Using PBE within PySCF 2.15.1, we calculated the band gap and electron affinity of 15 films with (11-20) faces. The results are collected in the table. The geometries used here were obtained from an earlier relaxation with PBEsol.

| crystal | crystal structure | film | band gap (eV) | electron affinity (eV) |
|---|---|---|---|---|
| CdHgS2(11-20) | R3m | 8.3 Å | 1.2 | 4.56 |
| In3As2P(11-20) | P3m1 | 6.4 Å | 0.5 | 4.44 |
| GeSnPCl(11-20) | R3m | 5.9 Å | 0.4 | 4.41 |
| HgSe(11-20) | wurtzite | 6.5 Å | 1.1 | 4.39 |
| SnGeSiC(11-20) | P3m1 | 7.4 Å | 0.3 | 4.31 |
| GeTe(11-20) | R3m | 22.9 Å | 0.4 | 4.19 |
| CdS(11-20) | wurtzite | 10.3 Å | 1.8 | 4.15 |
| InBP2(11-20) | R3m | 5.4 Å | 0.2 | 4.04 |
| AlIn4AsP4(11-20) | R3m | 8.3 Å | 1.4 | 4.02 |
| Sn2TeSe(11-20) | R-3m | 8.7 Å | 0.6 | 3.94 |
| AlInP2(11-20) | R3m | 4.0 Å | 2.1 | 3.85 |
| HgCdSe2(11-20) | P3m1 | 4.3 Å | 2.0 | 3.62 |
| AlIn2Sb2As(11-20) | P3m1 | 4.4 Å | 1.4 | 3.55 |
| K2BrCl(11-20) | R-3m | 4.5 Å | 4.3 | 1.55 |
| Cs2BrCl(11-20) | R-3m | 5.0 Å | 4.2 | 1.29 |

The data indicate an inverse tendency: where the electron affinity is larger, the band gap is mostly smaller. A counterexample is given by CdHgS2(11-20) and InBP2(11-20). With an electron affinity of 4.56 eV, CdHgS2(11-20) exceeds InBP2(11-20) (4.04 eV) in this respect, but its band gap, 1.2 eV, is larger than the 0.2 eV found for InBP2(11-20). Separating the 3 crystals that contain chlorine from the rest gives mean electron affinity values of 2.42 eV and 4.09 eV, respectively. The largest electron affinity in the table, 4.56 eV, belongs to CdHgS2(11-20), and the smallest, 1.29 eV, to Cs2BrCl(11-20).